Exercise: comparing density, band gap and mean nearest-neighbour distance across crystals of space group P3m1

For this exercise, 12 crystals of space group P3m1 were calculated with r2SCAN in VASP 6.6.1, and the table gives their density, band gap and mean nearest-neighbour distance.

| crystal | density (g/cm³) | band gap (eV) | mean nearest-neighbour distance (Å) |
|---|---|---|---|
| Sc3BN4 | 3.3 | 2.049 | 1.90 |
| Si5Ge3 | 3.5 | 0.588 | 2.38 |
| ZnCd3S4 | 4.6 | 1.670 | 2.47 |
| ZnGeCS | 5.0 | 1.506 | 2.09 |
| Mg4Hg2TeSe5 | 5.0 | 0.168 | 2.62 |
| CaZn5O6 | 5.0 | 1.240 | 1.99 |
| GaInSbP | 5.1 | 0.000 | 2.56 |
| HgCdTe2 | 6.7 | 0.176 | 2.84 |
| ZrMoN2 | 8.0 | 0.000 | 2.23 |
| Ti3Al2W3C4 | 8.9 | 0.000 | 2.22 |
| TaCr2CN2 | 9.8 | 0.000 | 2.07 |
| CuAu3Pd | 13.9 | 0.000 | 2.62 |

On the whole, the band gap decreases as the density increases. Check ZnGeCS and Si5Ge3 for yourself. ZnGeCS has the higher density (5.0 g/cm³, against 3.5 g/cm³ for Si5Ge3), yet its band gap (1.506 eV) is larger than that of Si5Ge3 (0.588 eV). The 3 crystals that contain zinc have a mean band gap of 1.472 eV. The others have a mean of 0.331 eV. Look at CaZn5O6 (density 5.0 g/cm³, band gap 1.240 eV) and GaInSbP (density 5.1 g/cm³, band gap 0.000 eV): close in the one, clearly apart in the other.